### Calculated formation energy and maximum atomic spin moment for crystals of space group R-3

This table covers formation energy and maximum atomic spin moment for 10 crystals of space group R-3. The numbers come from calculations. They were run in GPAW 26.7.0 with PBEsol. The mean atomic mass is not a calculated result. It follows from the formula.

| crystal | formation energy (eV/atom) | max. spin moment of an atom (μB) | mean atomic mass (u) |
|---|---|---|---|
| NiMo6S8 | −0.694 | 0.4 | 59 |
| CuSnO3 | −1.126 | 0.6 | 46 |
| BaNi2Bi2O8 | −1.095 | 0.7 | 62 |
| BaNi2N2O8 | −0.718 | 1.5 | 32 |
| BaNi2Sb2O8 | −1.338 | 1.5 | 48 |
| BaNi2As2O8 | −1.438 | 1.6 | 41 |
| BaNi2P2O8 | −2.017 | 1.6 | 34 |
| Co3TeO6 | −0.805 | 2.5 | 40 |
| Sc2MnFeO6 | −2.444 | 3.5 | 30 |
| TiMnB2O6 | −2.409 | 4.3 | 22 |

- Among these crystals, TiMnB2O6 has the largest maximum atomic spin moment. NiMo6S8 has the smallest one.
- The maximum atomic spin moment and the mean atomic mass tend to move in opposite directions. A larger maximum atomic spin moment usually comes with a lower mean atomic mass.
- Not every pair fits. BaNi2As2O8 has the larger maximum atomic spin moment, 1.6 μB compared with 1.5 μB for BaNi2N2O8. Its mean atomic mass, 41 u, is higher than the 32 u of BaNi2N2O8.
- Here the maximum atomic spin moment goes up and down: BaNi2N2O8 1.5 μB, BaNi2P2O8 1.6 μB, BaNi2As2O8 1.6 μB, BaNi2Sb2O8 1.5 μB, BaNi2Bi2O8 0.7 μB. The only change is one element, going down its group.
- The mean maximum atomic spin moment is 1.2 μB for the 6 crystals that contain nickel. It is 2.7 μB for the remaining ones.